Density and volume per atom for crystals of space group P6_3/mmc

We calculated density and volume per atom for 9 crystals of space group P6_3/mmc. The method was PET-MAD-S 1.6. The program was UPET. The results are listed below.

```
crystal,density (g/cm³),volume per atom (Å³)
K3Sb,2.29,43.24
Na3Sb,2.73,29.04
AlSb,4.41,28.01
RbF,3.20,27.10
Na2AgSn,4.40,25.70
NaAuAs,6.91,23.63
Li3Sb,3.02,19.60
TiTa2AlC2,9.86,12.93
ReB2,12.64,9.10
```

Where the volume per atom is larger, the density is usually lower. AlSb and Li3Sb are one exception to this. The volume per atom of AlSb is larger (28.01 Å³ against 19.60 Å³). Its density is higher (4.41 g/cm³ against 3.02 g/cm³). The mean atomic mass is 74 u for AlSb and 36 u for Li3Sb. This difference outweighs the larger volume per atom of AlSb. That is why AlSb is denser than Li3Sb.